Calculated band gaps of crystals of space group P-43m that contain sulfur

For 10 crystals of space group P-43m that contain sulfur, the band gaps were calculated with r2SCAN using VASP, and the results are given below. All calculations use crystal structures relaxed previously with PBE. Unlike the other columns, the mean atomic mass follows directly from each formula.

| crystal | band gap (eV) | mean atomic mass (u) |
|---|---|---|
| NaLi4Ag3S4 | 1.49 | 41.88 |
| Rb4VS4 | 0.00 | 57.89 |
| K3NaLi4S4 | 3.21 | 24.69 |
| Rb3NaLi4S4 | 2.71 | 36.28 |
| Y3BePS4 | 2.00 | 48.33 |
| Cd4Se3S | 1.05 | 89.83 |
| NaLi4Tl3S4 | 1.19 | 66.01 |
| Y4P2S3 | 0.51 | 57.08 |
| ZnCd3S4 | 1.66 | 66.36 |
| Y4Sb2S3 | 0.17 | 77.26 |

Of all entries, K3NaLi4S4 has the largest band gap (3.21 eV) and Rb4VS4 the smallest (0.00 eV). Where the mean atomic mass is higher, the band gap is mostly smaller. The tendency does not hold for Cd4Se3S and Rb4VS4. Although the mean atomic mass of Cd4Se3S, 89.83 u, is higher than that of Rb4VS4, 57.89 u, its band gap of 1.05 eV is larger than the 0.00 eV of Rb4VS4.